# Crystals that contain silver: mean nearest-neighbour distance and formation energy

For 14 crystals that contain silver we calculated the mean nearest-neighbour distance and formation energy with PBE in VASP, and the table collects those values. The mean atomic mass isn't something we calculated. It follows directly from the formula.

```
crystal       structure  mean nearest-neighbour distance (Å)  mean atomic mass (u)  formation energy (eV/atom)
TaAgS2           P6_3mc                                 2.47                 88.23                      −0.719
NiCu2Ag3Sn2          Pm                                 2.75                 93.35                       0.047
InAgO2              R3m                                 2.20                 63.67                      −0.944
Al3Ag        Cu3Au type                                 2.88                 47.20                       0.035
Cu2AgSn            P3m1                                 2.69                 88.42                       0.094
K3Ag         Cu3Au type                                 4.09                 56.29                       0.104
In2Ag2TeSe3        Fmm2                                 2.68                101.24                      −0.376
Cu2AgAuSn4         P3m1                                 2.69                113.35                      −0.056
AlAgAu              R3m                                 2.68                110.61                      −0.150
AgBiO3              R-3                                 2.20                 72.97                      −0.593
CuAgAu2Sn2         Cmcm                                 2.76                133.80                      −0.090
Ag2BrF             Pmmn                                 2.55                 78.66                      −0.675
MgZnAg6          P4/mmm                                 2.89                 92.11                      −0.098
AgSbO3              R-3                                 2.10                 55.53                      −1.012
```

If you sort by formation energy, you'll see that the mean nearest-neighbour distance mostly goes up along with it, so a higher formation energy tends to come with a larger mean nearest-neighbour distance. If you compare Cu2AgSn with MgZnAg6, it goes against the trend. Cu2AgSn has the higher formation energy (0.094 eV/atom against −0.098 eV/atom), and still its mean nearest-neighbour distance (2.69 Å) is smaller than that of MgZnAg6 (2.89 Å). For mean nearest-neighbour distance, the two ends are K3Ag at 4.09 Å and AgSbO3 at 2.10 Å.